## Calculated densities of states near the Fermi level of crystals of space group P3m1 that contain bismuth

The table lists the densities of states near the Fermi level of 7 crystals of space group P3m1 that contain bismuth, calculated with LDA in GPAW. Before these calculations, all structures had been relaxed with PBEsol. The formula alone fixes the mean atomic mass, so it is not a result of the calculations.

| crystal | DOS within 0.2 eV of the Fermi level (states/eV per atom) | mean atomic mass (u) |
|---|---|---|
| AuBiTe2 | 0.296 | 165.3 |
| PdPtBiSb | 0.527 | 158.1 |
| CuAgAuBi | 0.361 | 144.3 |
| AuBiSe2 | 0.261 | 141.0 |
| AuBiS2 | 0.258 | 117.5 |
| In2BiP | 0.151 | 117.4 |
| Ni3Si5Bi | 0.258 | 58.4 |

At 0.527 states/eV per atom, the density of states near the Fermi level of PdPtBiSb is the highest in the table. At 0.151 states/eV per atom, that of In2BiP is the lowest. A higher mean atomic mass tends to go with a higher density of states near the Fermi level. AuBiTe2 and PdPtBiSb run against this: AuBiTe2 has the higher mean atomic mass (165.3 u against 158.1 u), yet its density of states near the Fermi level is lower (0.296 states/eV per atom against 0.527 states/eV per atom). The series AuBiS2 0.258 states/eV per atom, AuBiSe2 0.261 states/eV per atom, AuBiTe2 0.296 states/eV per atom replaces one element by the next in its group, and each step raises the density of states near the Fermi level.